# Table of net spin moment per atom and density of states near the Fermi level for crystals of space group C2/m

Listed below are 12 crystals of space group C2/m together with their net spin moment per atom and density of states near the Fermi level. All values were calculated with LDA using FLEUR MaX-R8.1. The crystal structures had been relaxed with PBEsol before these calculations.

| crystal | net moment per atom (μB) | DOS within 0.2 eV of the Fermi level (states/eV per atom) |
|---|---|---|
| FeCo2Ni3 | 1.243 | 1.15 |
| Co5NiIr2 | 0.957 | 1.40 |
| Co3NiIr2 | 0.780 | 1.40 |
| CoNi5 | 0.767 | 1.34 |
| CoNi6 | 0.751 | 1.37 |
| CoNiCu | 0.687 | 0.97 |
| Ni2Cu2Ru | 0.140 | 1.54 |
| MnCoGe2 | 0.116 | 0.73 |
| MnCrB8 | 0.036 | 0.23 |
| Ni3Cu4 | 0.000 | 0.81 |
| ZrVCo4Si4 | 0.000 | 0.62 |
| CrNiB8 | 0.000 | 0.46 |

When the crystals are compared by net spin moment per atom, those with the larger values are mostly found to have a higher density of states near the Fermi level too. This does not hold for every pair. FeCo2Ni3 has a larger net spin moment per atom than Ni2Cu2Ru (1.243 μB against 0.140 μB), but a lower density of states near the Fermi level (1.15 states/eV per atom against 1.54 states/eV per atom).

The mean density of states near the Fermi level is 1.16 states/eV per atom for the 9 crystals that contain nickel and 0.53 states/eV per atom for all others. For Ni2Cu2Ru, a density of states near the Fermi level of 1.54 states/eV per atom is calculated, which is the highest in the table. The lowest density of states near the Fermi level is that of MnCrB8, 0.23 states/eV per atom.